We look at 13 crystals of space group P3m1 in this table. The density of states near the Fermi level and Fermi velocity were calculated with LAK, using VASP 6.6.1. The geometry of each crystal was relaxed earlier, using PBE. The mean atomic mass is listed for comparison. It is worked out from the formula alone.

| crystal | DOS within 0.2 eV of the Fermi level (states/eV per atom) | mean atomic mass (u) | mean Fermi velocity (×10⁵ m/s) |
|---|---|---|---|
| TiMoN2 | 0.379 | 42.96 | 2.438 |
| TiWN2 | 0.152 | 64.93 | 3.176 |
| TaVN2 | 0.304 | 64.98 | 3.055 |
| InCo2Cu | 0.834 | 74.06 | 2.496 |
| HfNbN2 | 0.623 | 74.85 | 2.943 |
| ZnSiSb2 | 0.240 | 84.25 | 3.754 |
| SiGeSn2 | 0.185 | 84.53 | 4.282 |
| SiGe2Pb | 0.151 | 95.14 | 3.988 |
| VPbSbN | 0.378 | 98.48 | 8.081 |
| ZnHgBiCl | 0.224 | 127.60 | 4.085 |
| ZnSiBi2 | 0.278 | 127.86 | 3.828 |
| HfPbSbN | 0.398 | 130.36 | 8.725 |
| ZnHgBiBr | 0.171 | 138.71 | 3.322 |

In most cases a higher mean atomic mass goes with a higher Fermi velocity. Compare ZnHgBiBr with SiGeSn2. The mean atomic mass is 138.71 u for ZnHgBiBr and 84.53 u for SiGeSn2. By the tendency, you would expect the opposite of what we find: the Fermi velocity of ZnHgBiBr is lower, 3.322 ×10⁵ m/s against 4.282 ×10⁵ m/s. HfPbSbN has the highest Fermi velocity in the table, at 8.725 ×10⁵ m/s. TiMoN2 has the lowest Fermi velocity, at 2.438 ×10⁵ m/s.